## Calculated maximum atomic spin moment and gap between filled and empty levels for point defects in crystals that contain oxygen

The table below lists maximum atomic spin moment and gap between filled and empty levels for 13 point defects in crystals that contain oxygen, calculated with HSE06 in VASP. The calculations used structures previously relaxed with r2SCAN.

```
crystal  crystal structure                               defect  max. spin moment of an atom (μB)  gap between filled and empty levels (eV)
TiO2              I4_1/amd           La-doped, cell of 30 atoms                               0.2                                     0.456
In2CdO4             spinel                               25% Mg                               0.1                                     0.000
SiO2                 I-42d                             6.25% Fe                               3.4                                     2.268
MgO2                  Pa-3                              3.12% B                               0.1                                     0.000
HfSiO4            I4_1/amd                               25% Na                               0.4                                     0.646
Sr4SnO6               R-3c           Sb-doped, cell of 44 atoms                               0.3                                     0.723
Mg2V2O7                P-1                             7.14% As                               0.9                                     1.991
Y2Si2O7               C2/m           Hf-doped, cell of 33 atoms                               0.6                                     1.012
TaInO4                P2/c                              3.12% P                               0.3                                     2.092
SrTiO3    cubic perovskite            C-doped, cell of 40 atoms                               0.7                                     1.500
ZrGeO4              I4_1/a           In-doped, cell of 24 atoms                               0.2                                     0.000
BiFeO3                 R3c  Bi-on-Fe antisite, cell of 30 atoms                               4.1                                     2.079
LiTaO3                 R3c                             7.14% Te                               0.3                                     1.189
```

- A similar gap between filled and empty levels does not mean a similar maximum atomic spin moment: TaInO4 with 3.12% P and the Bi-on-Fe antisite in BiFeO3 have 2.092 eV and 2.079 eV, but 0.3 μB and 4.1 μB.
- Maximum atomic spin moment generally follows gap between filled and empty levels: crystals whose gap between filled and empty levels is larger mostly have a larger maximum atomic spin moment.
- Compare TaInO4 with 3.12% P and Hf-doped Y2Si2O7: TaInO4 with 3.12% P has the larger gap between filled and empty levels (2.092 eV, 1.012 eV), yet its maximum atomic spin moment of 0.3 μB is smaller than that of Hf-doped Y2Si2O7, 0.6 μB.
- The same deviation appears for LiTaO3 with 7.14% Te and HfSiO4 with 25% Na. With 1.189 eV against 0.646 eV, the gap between filled and empty levels of LiTaO3 with 7.14% Te is larger. Its maximum atomic spin moment, 0.3 μB, is nevertheless smaller than that of HfSiO4 with 25% Na, 0.4 μB.